Crystals of four elements: effective hole mass and volume per atom

For 12 crystals of four elements I computed the effective hole mass and volume per atom with WC in SIESTA, and the results are collected in the table below.

| crystal | hole mass (mₑ) | volume per atom (Å³) |
|---|---|---|
| Ca6Sb2AsN (Fm-3m) | 0.16 | 26.532 |
| Cd3HgSeS3 (P3m1) | 0.18 | 25.985 |
| Ga3CuP2Se2 (P-4m2) | 0.19 | 21.334 |
| Zn3HgSe2S2 (Amm2) | 0.21 | 22.878 |
| MgZnCdTe3 (P3m1) | 0.23 | 32.309 |
| Zn3CdSeS3 (R3m) | 0.35 | 21.156 |
| Zn3Be2Se2S3 (R3m) | 0.46 | 18.653 |
| HfTiPb2O6 (R3m) | 0.52 | 13.097 |
| Mg2Ge5SnO8 (Pm) | 0.91 | 13.708 |
| Sr2ZrSnO6 (Fm-3m) | 1.22 | 13.871 |
| Rb2KBiF6 (Fm-3m) | 1.83 | 21.496 |
| ZrTi2SnO8 (Imm2) | 1.92 | 11.537 |

As a rough rule in this table, the effective hole mass is smaller for crystals whose volume per atom is larger, although not every pair follows it. This does not hold for Rb2KBiF6 and Zn3Be2Se2S3: the volume per atom of Rb2KBiF6 is larger (21.496 Å³ compared with 18.653 Å³), but its effective hole mass is larger, 1.83 mₑ against 0.46 mₑ. The same happens with MgZnCdTe3 and Cd3HgSeS3, where MgZnCdTe3 has a larger volume per atom of 32.309 Å³ against 25.985 Å³ for Cd3HgSeS3 and still ends up with a larger effective hole mass, 0.23 mₑ as opposed to 0.18 mₑ. Despite a very similar volume per atom, 21.156 Å³ and 21.496 Å³, the effective hole mass of Zn3CdSeS3 (0.35 mₑ) is clearly different from that of Rb2KBiF6 (1.83 mₑ).